Below are the volume per atom, effective electron mass, band gap and formation energy of 9 crystals of space group C2/m. We calculated them with r2SCAN+D3(BJ)-ATM, using the unnamed plane-wave code.

```json
[
  {"crystal": "Y2InCu3O6", "volume per atom (Å³)": 14.7, "electron mass (mₑ)": 0.7, "band gap (eV)": 2.205, "formation energy (eV/atom)": -2.161},
  {"crystal": "ScIn2Cu3O6", "volume per atom (Å³)": 13.3, "electron mass (mₑ)": 0.6, "band gap (eV)": 1.414, "formation energy (eV/atom)": -1.742},
  {"crystal": "GaInAg2O4", "volume per atom (Å³)": 13.2, "electron mass (mₑ)": 0.3, "band gap (eV)": 0.865, "formation energy (eV/atom)": -1.320},
  {"crystal": "GaInCu2O4", "volume per atom (Å³)": 12.2, "electron mass (mₑ)": 0.5, "band gap (eV)": 0.860, "formation energy (eV/atom)": -1.400},
  {"crystal": "Ca2Ge3O8", "volume per atom (Å³)": 11.6, "electron mass (mₑ)": 0.4, "band gap (eV)": 3.944, "formation energy (eV/atom)": -2.405},
  {"crystal": "H4C9SN2", "volume per atom (Å³)": 10.7, "electron mass (mₑ)": 1.8, "band gap (eV)": 0.718, "formation energy (eV/atom)": 0.076},
  {"crystal": "Li2GaInO4", "volume per atom (Å³)": 9.8, "electron mass (mₑ)": 0.4, "band gap (eV)": 3.624, "formation energy (eV/atom)": -2.069},
  {"crystal": "Mg4Zn3O7", "volume per atom (Å³)": 9.4, "electron mass (mₑ)": 0.3, "band gap (eV)": 3.012, "formation energy (eV/atom)": -2.399},
  {"crystal": "Li3Al2GaO6", "volume per atom (Å³)": 8.2, "electron mass (mₑ)": 0.5, "band gap (eV)": 6.238, "formation energy (eV/atom)": -2.740}
]
```

Crystals with a larger band gap tend to have a lower formation energy. The rule is not strict. GaInAg2O4 and GaInCu2O4 break the pattern. With 0.865 eV against 0.860 eV, GaInAg2O4 has the larger band gap. Its formation energy of -1.320 eV/atom is higher than the -1.400 eV/atom of GaInCu2O4.

The mean band gap is 1.794 eV for the 5 crystals that contain indium, and 3.478 eV for the rest. Li3Al2GaO6 has the largest band gap in the table, at 6.238 eV. H4C9SN2 has the smallest band gap, at 0.718 eV.